## Table of elastic constant C11, Debye temperature and volume per atom for crystals that contain germanium

Listed below are 9 crystals that contain germanium with their elastic constant C11, Debye temperature and volume per atom, all calculated with HSE06 using the unnamed plane-wave code.

| crystal | C11 (GPa) | elastic Debye temperature (K) | volume per atom (Å³) |
|---|---|---|---|
| CaGeO3 (cubic perovskite) | 361 | 774 | 10.4 |
| Mo3Ge (Pm-3n) | 493 | 502 | 14.8 |
| ZrNiGe2 (P4/nmm) | 206 | 400 | 16.1 |
| Cu7Ge (Fm-3m) | 165 | 359 | 12.3 |
| TaGe (rock salt) | 408 | 321 | 17.8 |
| NiGe2 (fluorite) | 164 | 298 | 15.3 |
| SrCuAgGe2 (I-4m2) | 126 | 296 | 20.3 |
| CdGeSe2 (P4/mmm) | 114 | 284 | 22.5 |
| GaNi4Ge3 (Im-3m) | 180 | 220 | 12.3 |

The elastic constant C11 and the Debye temperature tend to rise together across the table. Compared with ZrNiGe2, TaGe goes against the tendency. Its elastic constant C11 is higher (408 GPa against 206 GPa), but its Debye temperature is lower (321 K against 400 K). The values of elastic constant C11 span from 493 GPa for Mo3Ge down to 114 GPa for CdGeSe2.